Listed here are 10 crystals that contain tin together with their band gap and effective hole mass. The values come from GLLB-SC calculations run in GPAW. The structures used here come from an earlier relaxation with r2SCAN.

```
crystal,structure,band gap (eV),hole mass (mₑ)
Sr3Hf2SnO9,P4/mmm,5.527,1.948
Nb2SnO6,P-3m1,1.877,1.632
Sn2SeS3,C2,3.222,0.731
SnBrCl,Cmmm,2.783,0.717
Ge2SnS3,Cm,0.508,0.496
Zn5SnTe6,P3m1,0.964,0.375
Ge4SnTe5,Cm,0.694,0.194
Si5Ge6Sn,Pm,0.569,0.145
Si2Ge2Sn,Cm,0.546,0.118
Si2Ge3Sn,Imm2,0.535,0.109
```

On the whole, the band gap and the effective hole mass rise together: a larger band gap mostly goes with a larger effective hole mass. One exception is Si5Ge6Sn. Its band gap of 0.569 eV is larger than the 0.508 eV of Ge2SnS3, but its effective hole mass, 0.145 mₑ, is smaller than that of Ge2SnS3, 0.496 mₑ.

The band gap is largest for Sr3Hf2SnO9 and smallest for Ge2SnS3, with values of 5.527 eV and 0.508 eV. Of the crystals listed, 5 contain germanium. Their mean band gap is 0.570 eV, compared with 2.875 eV for the others.